The change in volume per atom and substitution energy in this table were calculated for 10 point defects in crystals that contain hydrogen with PBE. The calculations were run in GPAW.

```
crystal   crystal structure                                                               defect  change in volume (%)  substitution energy (eV)
NbH2               fluorite                                            F-doped, cell of 24 atoms                 4.748                     -1.31
Cu2H2SO                  Pm  As-doped, +0.8% biaxial strain in the (001) plane, cell of 24 atoms                 1.252                      0.80
SrGa2H2               P-3m1                                           Ba-doped, cell of 40 atoms                 1.473                     -0.14
RbLi2H3               P-3m1                                           Zn-doped, cell of 24 atoms                 9.617                      1.69
CsHF2                I4/mcm                                            K-doped, cell of 32 atoms                -3.290                      0.12
BaNaPdH3           P6_3/mmc                                           Sr-doped, cell of 36 atoms                 1.812                      0.00
Zr2HCl                P-4m2                                           Ti-doped, cell of 32 atoms                -0.959                      0.35
NaBiH6                  R-3                                           Sn-doped, cell of 32 atoms                -5.295                     -0.49
NaLiGaH2               I4mm                                           Zn-doped, cell of 25 atoms                -0.335                      0.23
CaH2                   Pnma                                           Sc-doped, cell of 24 atoms                -3.994                      0.89
```

The substitution energy ranges from -1.31 eV for F-doped NbH2 to 1.69 eV for Zn-doped RbLi2H3. For the crystals listed, the substitution energy and the change in volume per atom appear to be unrelated in any clear way.

Defect energies are for neutral defects, with atoms exchanged with the pure elements.